### Crystals of space group Pm-3m that contain sulfur: lattice parameter a, formation energy and bulk modulus

Calculations with PBEsol in the unnamed code gave the lattice parameter a, formation energy and bulk modulus shown here. The set covers 13 crystals of space group Pm-3m that contain sulfur.

| crystal | a (Å) | formation energy (eV/atom) | bulk modulus (GPa) |
|---|---|---|---|
| Sr4TeS3 | 6.16 | -2.010 | 46.65 |
| CaSn3Se3S | 5.89 | -0.851 | 56.44 |
| La4SeS3 | 5.86 | -2.185 | 86.60 |
| CdPb3S4 | 5.79 | -0.511 | 62.92 |
| Sn3PbS4 | 5.78 | -0.478 | 62.28 |
| In4Se3S | 5.76 | -0.430 | 60.27 |
| CaSn3S4 | 5.72 | -0.914 | 61.58 |
| In4SeS3 | 5.65 | -0.443 | 64.07 |
| ZnIn3Se3S | 5.62 | -0.427 | 66.13 |
| Cd3PbS4 | 5.53 | -0.509 | 74.18 |
| Ca3VS4 | 5.47 | -1.729 | 67.68 |
| Cd4S3O | 5.25 | -0.568 | 91.64 |
| Cd4SO3 | 4.89 | -0.799 | 120.41 |

The lattice parameter a is largest for Sr4TeS3 and smallest for Cd4SO3. The two values are 6.16 Å and 4.89 Å. In most cases, where the lattice parameter a is larger, the bulk modulus is lower. La4SeS3 goes against this. Its lattice parameter a is larger than that of CaSn3S4 (5.86 Å against 5.72 Å). Yet its bulk modulus is higher (86.60 GPa against 61.58 GPa). CdPb3S4 and In4Se3S are another exception. CdPb3S4 has the larger lattice parameter a, 5.79 Å against 5.76 Å. Yet its bulk modulus is higher, 62.92 GPa against 60.27 GPa. CaSn3Se3S and La4SeS3 nearly match in lattice parameter a (5.89 Å, 5.86 Å). In bulk modulus they are well apart (56.44 GPa, 86.60 GPa).